The table lists the mean nearest-neighbour distance, shear modulus and elastic constant C11 of 17 crystals of space group R3m, calculated with MACE-MPA-0+D3(BJ) in MACE 0.3.16.

<table>
<tr><th>crystal</th><th>mean nearest-neighbour distance (Å)</th><th>shear modulus (GPa)</th><th>C11 (GPa)</th></tr>
<tr><td>GaInTe2</td><td>2.673</td><td>16.43</td><td>61.71</td></tr>
<tr><td>ScSb3Te5S</td><td>2.911</td><td>19.73</td><td>66.43</td></tr>
<tr><td>ZnHgTeSe</td><td>2.614</td><td>14.01</td><td>66.94</td></tr>
<tr><td>In4Se3S</td><td>2.630</td><td>16.58</td><td>70.51</td></tr>
<tr><td>Sb2Te2S</td><td>2.904</td><td>19.16</td><td>75.56</td></tr>
<tr><td>MgZn4Te5</td><td>2.662</td><td>17.62</td><td>79.32</td></tr>
<tr><td>Sc2TeSe2</td><td>2.725</td><td>25.82</td><td>87.00</td></tr>
<tr><td>CuSiSbS</td><td>2.273</td><td>25.04</td><td>101.99</td></tr>
<tr><td>Ga5SbAs2P2</td><td>2.413</td><td>34.70</td><td>120.67</td></tr>
<tr><td>CuSiPS</td><td>2.174</td><td>27.08</td><td>127.38</td></tr>
<tr><td>CuSiAsS</td><td>2.214</td><td>31.81</td><td>134.45</td></tr>
<tr><td>Al2AsP</td><td>2.381</td><td>38.14</td><td>156.24</td></tr>
<tr><td>ScInCdO4</td><td>2.124</td><td>32.63</td><td>199.81</td></tr>
<tr><td>ScZn3InO6</td><td>2.012</td><td>44.83</td><td>214.28</td></tr>
<tr><td>Y2ScInN4</td><td>2.350</td><td>110.13</td><td>339.98</td></tr>
<tr><td>YSc3AlN5</td><td>2.221</td><td>143.92</td><td>394.82</td></tr>
<tr><td>YSc2Al2N5</td><td>2.172</td><td>133.79</td><td>406.84</td></tr>
</table>

The shear modulus and the elastic constant C11 tend to rise together. Compare ScSb3Te5S with In4Se3S: the shear modulus is 19.73 GPa and 16.58 GPa respectively, so ScSb3Te5S has the higher shear modulus, yet its elastic constant C11 is lower (66.43 GPa against 70.51 GPa). The elastic constant C11 ranges from 61.71 GPa for GaInTe2 to 406.84 GPa for YSc2Al2N5.